**Computed surface energy and mean nearest-neighbour distance for films with (001) faces that contain silicon**

I computed the surface energy and mean nearest-neighbour distance for 10 films with (001) faces that contain silicon with PET-OMAD-S, using UPET, and collect the results in the following table.

```
crystal        crystal structure    film  surface energy (J/m²)  mean nearest-neighbour distance (Å)
Mg6SiGe2(001)               Immm  13.5 Å                  0.828                                 2.72
Si(001)                 I4_1/amd   9.8 Å                  1.111                                 2.43
PdRuSi2(001)                P2_1   4.7 Å                  1.367                                 2.41
PdSi(001)                   Pnma   9.1 Å                  1.672                                 2.42
TiSi2(001)                  Cmcm   3.5 Å                  1.877                                 2.45
HfMo2Si6(001)               C222  19.5 Å                  2.005                                 2.53
CoSi(001)                  P2_13   8.9 Å                  2.183                                 2.27
HfTiSi4(001)                P2/c   8.4 Å                  2.278                                 2.52
TiSi(001)                   Pnma   5.0 Å                  2.436                                 2.45
NbW2Si6(001)                C2/m  18.1 Å                  2.712                                 2.56
```

I looked for a connection between the mean nearest-neighbour distance and the surface energy but see none that is clear. The mean nearest-neighbour distance ranges from 2.27 Å for CoSi(001) up to 2.72 Å for Mg6SiGe2(001).